For 7 crystals of the CsCl type, the table gives the lattice parameter a, degree of spin polarisation near the Fermi level and maximum atomic spin moment. The calculations used PBEsol as implemented in VASP 6.6.1.

| crystal | a (Å) | degree of spin polarisation (%) | max. spin moment of an atom (μB) |
|---|---|---|---|
| GdGa | 3.5512 | 41.3 | 6.8 |
| DyMg | 3.7709 | 85.8 | 4.6 |
| MnAu | 3.1372 | 50.2 | 3.8 |
| MnHg | 3.2536 | 62.8 | 3.7 |
| ScV | 3.3447 | 12.6 | 2.2 |
| ZnFe | 2.8764 | 50.6 | 2.0 |
| CoSn | 3.1044 | 61.1 | 0.6 |

The maximum atomic spin moment tends to be larger in crystals whose lattice parameter a is larger. ScV and MnAu go against this tendency. The lattice parameter a of ScV is larger (3.3447 Å against 3.1372 Å), yet its maximum atomic spin moment is smaller (2.2 μB against 3.8 μB). MnAu and CoSn are close in lattice parameter a (3.1372 Å, 3.1044 Å) but not in maximum atomic spin moment (3.8 μB, 0.6 μB). The lattice parameter a is largest for DyMg and smallest for ZnFe.